Below are 12 crystals that contain caesium with their mean nearest-neighbour distance and formation energy. The values come from calculations with PET-MAD-S 1.6, run in UPET 0.3.1. The mean atomic mass was not calculated with the other values. It is taken from the formula.

```
crystal        structure  mean atomic mass (u)  mean nearest-neighbour distance (Å)  formation energy (eV/atom)
CsRbPb2F6         P4/mmm                    75                               2.5760                     -2.6997
CsKAl2F8           P-4m2                    31                               1.8834                     -3.5298
Cs2AlCuI6          Fm-3m                   112                               3.0743                     -1.1450
Cs2SnPbBr4Cl2     I4/mmm                    98                               3.0975                     -1.5959
CsRb2KZr2F12        P3m1                    42                               2.2128                     -3.7019
Cs3RbAu4           Im-3m                   159                               3.6515                     -0.3240
Cs2WCl6            Fm-3m                    74                               2.6559                     -1.6265
Cs2Pb2Br3Cl3        P4mm                   103                               3.1015                     -1.6869
CsTlHBr             P4mm                   105                               2.7002                     -0.7502
Cs2CdPbF6          Fm-3m                    70                               2.4566                     -2.7422
CsPbF3              Amm2                    79                               2.5558                     -2.7279
Cs4SnPI3           P-6m2                   118                               3.4733                     -1.1971
```

Where the mean nearest-neighbour distance is larger, the mean atomic mass is mostly higher as well. Compare Cs2SnPbBr4Cl2 and CsTlHBr. The mean nearest-neighbour distance is larger for Cs2SnPbBr4Cl2 (3.0975 Å) than for CsTlHBr (2.7002 Å). The mean atomic mass is lower for Cs2SnPbBr4Cl2 (98 u) than for CsTlHBr (105 u).